The Fermi velocity and density of states near the Fermi level reported here for 9 crystals that contain selenium are calculated values. They were obtained with GPAW 26.7.0, using MS2. Prior to these calculations, all structures had been relaxed with PBE+D3(BJ).

| crystal | mean Fermi velocity (×10⁵ m/s) | DOS within 0.2 eV of the Fermi level (states/eV per atom) |
|---|---|---|
| NbSeS (R3m) | 2.338 | 0.87 |
| NbSe2 (R3m) | 2.621 | 0.85 |
| TaSe2 (CdI2 type) | 5.749 | 0.47 |
| TiSe2 (CdI2 type) | 3.980 | 0.24 |
| ZrTeSe (P3m1) | 4.200 | 0.22 |
| HfTeSe (P3m1) | 4.138 | 0.20 |
| PtSe2 (CdI2 type) | 4.437 | 0.19 |
| GeSe2 (CdI2 type) | 2.994 | 0.18 |
| TiSeS (P3m1) | 3.549 | 0.18 |

Within this set, the Fermi velocities and densities of states near the Fermi level show no evident correlation.